Using optB86b-vdW in VASP, we calculated the density, density of states near the Fermi level and lattice parameter a of 11 crystals of space group P4/mmm that contain copper, and the results are collected in the table below. Unlike the other columns, the mean atomic mass was not calculated but simply read off the chemical formula.

```
crystal	density (g/cm³)	DOS within 0.2 eV of the Fermi level (states/eV per atom)	a (Å)	mean atomic mass (u)
CuIr	16.0	1.568	2.661	128
Al2CuPt3	13.7	0.296	3.166	117
NiCu2Pt	12.8	1.297	3.655	95
InNiCu2	9.2	0.478	3.722	75
Al2CuRh3	9.0	0.506	2.976	71
ZnNiCu2	8.9	0.287	3.573	63
Al2CuRu3	8.8	1.140	2.970	70
ZnGaCu2	8.3	0.247	3.918	66
AlNiCu2	7.5	0.463	3.558	53
Al2Ni3Cu	7.0	0.517	2.923	49
LiZnCu2	6.7	0.286	3.694	50
```

Of all the crystals here, ZnGaCu2 has the largest lattice parameter a, at 3.918 Å, and CuIr the smallest lattice parameter a, at 2.661 Å. A larger lattice parameter a tends to go with a lower density of states near the Fermi level in this table. One pair that breaks the pattern is NiCu2Pt and Al2CuPt3. Although NiCu2Pt has a larger lattice parameter a (3.655 Å, compared with 3.166 Å for Al2CuPt3), its density of states near the Fermi level is higher (1.297 states/eV per atom, compared with 0.296 states/eV per atom). Although Al2CuRu3 and Al2Ni3Cu barely differ in lattice parameter a (2.970 Å and 2.923 Å), their density of states near the Fermi level is clearly different (1.140 states/eV per atom and 0.517 states/eV per atom). Among the 3 crystals that contain zinc, the mean lattice parameter a comes to 3.728 Å, whereas the other crystals average 3.204 Å.